# Lattice parameter a and density of crystals of space group P-43m

We calculated the lattice parameter a and density of 8 crystals of space group P-43m with LDA, using VASP, and collected the results in the table below. Unlike the other columns, the mean atomic mass needs no calculation. The formula gives it.

```
crystal	a (Å)	density (g/cm³)	mean atomic mass (u)
H4BrN	3.88	2.78	16.32
Si7Ge	5.43	2.80	33.65
Si3N4	4.08	3.43	20.04
GaAl3N4	4.37	4.10	25.84
Zn3CdS4	5.42	4.56	54.60
ZnCd3S4	5.65	4.88	66.36
Ga3AlN4	4.43	5.57	36.52
Zn3CdSe4	5.69	5.63	78.05
```

By lattice parameter a, Zn3CdSe4 comes out on top with 5.69 Å and H4BrN at the bottom with 3.88 Å. Crystals with a larger lattice parameter a tend to have a higher mean atomic mass as well. Si7Ge and Zn3CdS4 are an exception. Si7Ge has a larger lattice parameter a than Zn3CdS4 (5.43 Å and 5.42 Å), but a lower mean atomic mass (33.65 u and 54.60 u). The 4 crystals that contain nitrogen have a mean lattice parameter a of 4.19 Å, the rest one of 5.55 Å.